Calculated work function and density of states at the Fermi level of sheets that contain selenium

This table gives work function and density of states at the Fermi level for 7 sheets that contain selenium. The values are not measured. They were calculated with PBE+D3(BJ), using VASP.

| crystal | form | work function (eV) | DOS at the Fermi level (states/eV per atom) |
|---|---|---|---|
| NbSeS | single layer | 5.8 | 1.0 |
| TaMoSe4 | 2 layers | 5.4 | 0.6 |
| NbSnSeS3 | 2 layers | 5.5 | 0.5 |
| TaSnSe4 | 4 layers | 5.3 | 0.5 |
| TiSeS | 4 layers | 5.9 | 0.2 |
| TiSnSe2S2 | single layer | 5.8 | 0.2 |
| ZrTiSe4 | 2 layers | 5.3 | 0.2 |

If we take the 4 crystals that contain sulfur, their average work function is 5.8 eV. The remaining crystals average 5.3 eV. For these crystals, the density of states at the Fermi level and the work function are not related in any obvious way.